Calculated values of mean nearest-neighbour distance and effective hole mass follow for 7 sheets that contain zirconium. Method: PBE. Program: GPAW.

```
crystal      mean nearest-neighbour distance (Å)  hole mass (mₑ)
ZrHf3Se8                                    2.69           0.180
ZrHf3Se5S3                                  2.61           0.191
Zr2Se3S                                     2.63           0.192
Zr2Hf2Se3S5                                 2.59           0.212
ZrHf3SeS7                                   2.57           0.246
ZrHfS4                                      2.56           0.261
ZrPtSe2S2                                   2.49           0.331
```

On the whole, the effective hole mass is smaller where the mean nearest-neighbour distance is larger. Zr2Se3S and ZrHf3Se5S3 are an exception. The mean nearest-neighbour distance of Zr2Se3S, 2.63 Å, exceeds that of ZrHf3Se5S3, 2.61 Å, yet the effective hole mass of Zr2Se3S is larger: 0.192 mₑ against 0.191 mₑ. The smallest mean nearest-neighbour distance is that of ZrPtSe2S2, 2.49 Å. The largest is that of ZrHf3Se8, 2.69 Å.